For 11 films with (100) faces, I calculated electron affinity, ionisation energy and band gap with vdW-DF-C09 in SIESTA, and the table collects them. The crystal structures had been relaxed with PBEsol before these calculations.

```
crystal,crystal structure,film,electron affinity (eV),ionisation energy (eV),band gap (eV)
SrHfO3(100),I4/mcm,5.7 Å,1.23,5.098,3.87
RbLiSe(100),P4/nmm,20.5 Å,1.51,3.785,2.28
Mg2Si2SO5(100),–,"12 Å, S at the surface",3.38,5.906,2.52
SnPb3Te2Se2(100),C2/m,14.4 Å,3.54,3.929,0.38
AlGa2SbAs2(100),Pmn2_1,4.1 Å,3.57,5.122,1.55
CuAgS(100),Cmcm,7.8 Å,4.02,5.590,1.57
YNbO4(100),P2_1,10.2 Å,4.05,6.701,2.65
Al2Ga2P3Cl3(100),C2,20.5 Å,4.26,5.501,1.24
In2O3(100),Pbcn,11.9 Å,4.96,5.953,0.99
SiGeO4(100),P-42_1m,8.6 Å,5.61,8.392,2.79
VSnO4(100),Cmmm,13.0 Å,6.37,6.621,0.25
```

For SrHfO3(100) the electron affinity is 1.23 eV, the smallest in the set, whereas VSnO4(100) reaches 6.37 eV, the largest. By and large, the ionisation energy is higher for crystals whose electron affinity is larger. AlGa2SbAs2(100) goes against this: its electron affinity is larger than that of Mg2Si2SO5(100) (3.57 eV against 3.38 eV), yet its ionisation energy is lower, 5.122 eV against 5.906 eV.